**Computed mean nearest-neighbour distance and transverse speed of sound across crystals that contain carbon**

For 8 crystals that contain carbon, mean nearest-neighbour distance and transverse speed of sound were computed with UPET at the PET-OMat-S level and are collected below. Mean atomic mass is derived from composition, not from the calculations.

```
crystal	structure	mean nearest-neighbour distance (Å)	transverse speed of sound (km/s)	mean atomic mass (u)
Zr2TaC	P6_3/mmc	2.50	2.5	93.85
Hf2Ta2NbCN4	Cm	2.18	3.0	87.98
Ta3Nb3C4N2	C2	2.13	3.7	74.80
Ta2W4C3N3	Cm	2.20	4.0	97.94
SiGe5C4	Cm	2.02	4.5	43.93
NbSi5C6	P3m1	1.92	5.5	25.45
SiC	I2_12_12_1	1.81	6.1	20.05
SiC	C2/m	1.78	7.0	20.05
```

A higher transverse speed of sound mostly goes with a smaller mean nearest-neighbour distance, though not in every case. This does not hold for Ta2W4C3N3 and Hf2Ta2NbCN4: Ta2W4C3N3 has the higher transverse speed of sound (4.0 km/s against 3.0 km/s), but its mean nearest-neighbour distance is larger (2.20 Å against 2.18 Å). On average, transverse speed of sound is 3.3 km/s for the 4 crystals that contain tantalum and 5.8 km/s for the rest.